**Table of volume per atom and density for crystals of two elements**

For 12 crystals of two elements, the volume per atom and density were calculated with PBEsol using GPAW 26.7.0, and the results are collected below.

| crystal | structure | volume per atom (Å³) | density (g/cm³) |
|---|---|---|---|
| ScC | rock salt | 12.43 | 3.80 |
| Fe2Pt | R32 | 12.96 | 13.10 |
| Mo2Si | I4/mcm | 14.26 | 8.54 |
| Ti3Co | P4/mmm | 14.46 | 5.81 |
| Zn5Ga | P-6m2 | 14.71 | 7.46 |
| NiAg3 | P4/mmm | 15.02 | 10.57 |
| TaAg3 | Cu3Au type | 17.15 | 12.21 |
| BiO2 | I4_1/amd | 17.47 | 7.63 |
| Zr3Hf | P6_3/mmc | 22.21 | 8.45 |
| In4Cu | I4_1/a | 22.28 | 7.79 |
| WTe2 | Pa-3 | 23.91 | 10.17 |
| InSn | CsCl type | 25.91 | 7.48 |

No clear trend connects volume per atom with density in this set. Density equals the mean atomic mass divided by the volume per atom. With mass in u and volume in Å³, multiplying by 1.6605 gives g/cm³. TaAg3 and BiO2 nearly match in volume per atom (17.15 Å³, 17.47 Å³) but not in density (12.21 g/cm³, 7.63 g/cm³). The highest density in the table belongs to Fe2Pt (13.10 g/cm³), the lowest density to ScC (3.80 g/cm³).